**Computed values of effective hole mass, effective electron mass and minimum direct gap for crystals that contain oxygen**

My calculations with PBE in VASP gave the effective hole mass, effective electron mass and minimum direct gap of the 13 crystals that contain oxygen shown in the table. For the geometry of each crystal I used structures relaxed earlier with r2SCAN. The mean atomic mass in the table is not a result of my calculations. It follows directly from the formula of each crystal.

<table>
<tr><th>crystal</th><th>structure</th><th>mean atomic mass (u)</th><th>hole mass (mₑ)</th><th>electron mass (mₑ)</th><th>minimum direct gap (eV)</th></tr>
<tr><td>ZnCdSnO3</td><td>Pmm2</td><td>57.4</td><td>1.026</td><td>0.398</td><td>0.82</td></tr>
<tr><td>Au2PbO4</td><td>I4_1/a</td><td>95.0</td><td>1.994</td><td>1.224</td><td>0.87</td></tr>
<tr><td>MgCdSnO3</td><td>Pmm2</td><td>50.6</td><td>1.363</td><td>0.397</td><td>0.92</td></tr>
<tr><td>Ti2Pb3O7</td><td>I4/mmm</td><td>69.1</td><td>0.466</td><td>0.687</td><td>1.86</td></tr>
<tr><td>Hf2Pb3O7</td><td>I4/mmm</td><td>90.9</td><td>0.549</td><td>0.404</td><td>2.12</td></tr>
<tr><td>WPb2TeO8</td><td>I-4</td><td>71.2</td><td>1.507</td><td>1.415</td><td>2.58</td></tr>
<tr><td>AlInO3</td><td>P6_3/mmc</td><td>38.0</td><td>1.481</td><td>0.274</td><td>2.71</td></tr>
<tr><td>Zr2TiPb3O9</td><td>Pm</td><td>66.4</td><td>0.587</td><td>0.344</td><td>2.80</td></tr>
<tr><td>La2Ti2O7</td><td>Cmc2_1</td><td>44.1</td><td>4.166</td><td>1.504</td><td>2.98</td></tr>
<tr><td>LuInSi2O7</td><td>C2</td><td>41.6</td><td>2.926</td><td>0.454</td><td>3.63</td></tr>
<tr><td>Mg4ZnO5</td><td>C2/m</td><td>24.3</td><td>1.239</td><td>0.331</td><td>4.01</td></tr>
<tr><td>LuScSi2O7</td><td>C2</td><td>35.3</td><td>2.858</td><td>2.218</td><td>4.80</td></tr>
<tr><td>LuYSi2O7</td><td>C2</td><td>39.3</td><td>2.513</td><td>0.507</td><td>4.84</td></tr>
</table>

Crystals with a higher mean atomic mass mostly have a smaller minimum direct gap, though this is a tendency and not a strict rule. An example that breaks the pattern is Hf2Pb3O7 compared with ZnCdSnO3. Its mean atomic mass (90.9 u) is higher than that of ZnCdSnO3 (57.4 u), and still its minimum direct gap (2.12 eV) is larger than the 0.82 eV of ZnCdSnO3. The comparison of WPb2TeO8 with MgCdSnO3 breaks the tendency too: WPb2TeO8 has a higher mean atomic mass, 71.2 u rather than 50.6 u, but a minimum direct gap that is larger, 2.58 eV rather than 0.92 eV. For the 3 crystals that contain lutetium, I got a mean minimum direct gap of 4.42 eV, compared with 2.17 eV for all other crystals in the table. The minimum direct gap ranges from 0.82 eV for ZnCdSnO3 to 4.84 eV for LuYSi2O7.